## Reading a table of band gaps for crystals of space group R-3m that contain oxygen

We calculated the band gaps of 14 crystals of space group R-3m that contain oxygen with PBE, running the calculations in ABINIT. The table gathers the results. The structures used here were relaxed beforehand with PBEsol, another method. The mean atomic mass in the table is not a result of the calculations. It follows directly from the chemical formula.

```
crystal,mean atomic mass (u),band gap (eV)
Zr2HfNbO8,48,0.0
LiTiO2,22,0.0
LiWO2,56,0.0
V2CO,32,0.0
LiMoO2,34,0.0
InCuO2,53,0.4
AgAu3O2,122,0.8
RbKSn2O3,59,1.0
NaRhO2,39,1.3
MgZnO2,30,2.7
CaZnO2,34,2.9
Pb3P2O8,62,3.4
YOF,41,5.1
Ba3P2O8,46,5.4
```

Plotting band gap against mean atomic mass for these crystals would give no clear trend. Splitting the table helps here. Crystals that contain lithium, 3 in all, average 0.0 eV in band gap, and the rest average 2.1 eV.